### Results for single layers that contain chlorine: mean nearest-neighbour distance, ionisation energy and net spin moment per atom

The following table contains 8 single layers that contain chlorine. For each, the mean nearest-neighbour distance, ionisation energy and net spin moment per atom were computed with r2SCAN in VASP.

| crystal | mean nearest-neighbour distance (Å) | ionisation energy (eV) | net moment per atom (μB) |
|---|---|---|---|
| ScFeCl6 | 2.405 | 8.05 | 0.62 |
| CuCl2 | 2.279 | 7.11 | 0.33 |
| CoCl2 | 2.434 | 6.94 | 1.00 |
| CoBrCl | 2.486 | 6.72 | 1.00 |
| CuBrCl | 2.323 | 6.71 | 0.33 |
| TiCrCl6 | 2.366 | 5.77 | 0.50 |
| MgFeBr3Cl | 2.569 | 5.72 | 0.67 |
| Mg2Fe2I5BrCl2 | 2.674 | 5.50 | 0.67 |

Crystals with a larger mean nearest-neighbour distance tend to have a larger net spin moment per atom as well, although the relation is not strict. Not every pair follows the trend, however. MgFeBr3Cl has a larger mean nearest-neighbour distance than CoCl2, with 2.569 Å compared with 2.434 Å, but its net spin moment per atom of 0.67 μB is smaller than the 1.00 μB of CoCl2.